## Surface energy and density of states near the Fermi level for a set of films that contain antimony

The following 7 films that contain antimony are listed with their surface energy and density of states near the Fermi level, as calculated with PBEsol in the program FLEUR.

| crystal | crystal structure | film | surface energy (J/m²) | DOS within 0.2 eV of the Fermi level (states/eV per atom) |
|---|---|---|---|---|
| Ru3Sb(111) | Cu3Au type | 9.0 Å | 1.41 | 1.598 |
| CrSb2(001) | Pnnm | 7.9 Å | 0.99 | 0.678 |
| Ni3Sn2Sb2(110) | C2/m | 11.4 Å | 1.04 | 0.478 |
| InSb(100) | I-4m2 | 14.5 Å | 0.43 | 0.457 |
| SnSb(001) | rock salt | 6.1 Å | 0.24 | 0.446 |
| YSb(001) | rock salt | 15.3 Å | 0.64 | 0.146 |
| LaSb(001) | rock salt | 19.4 Å | 0.58 | 0.120 |

On the whole, the surface energy and the density of states near the Fermi level rise together: where the surface energy is higher, the density of states near the Fermi level is mostly higher too. One counterexample is YSb(001), whose surface energy of 0.64 J/m² is higher than that of InSb(100) (0.43 J/m²), although its density of states near the Fermi level, 0.146 states/eV per atom, is lower than the 0.457 states/eV per atom of InSb(100). Among these crystals, the surface energy is highest for Ru3Sb(111) and lowest for SnSb(001), at 1.41 J/m² and 0.24 J/m² respectively.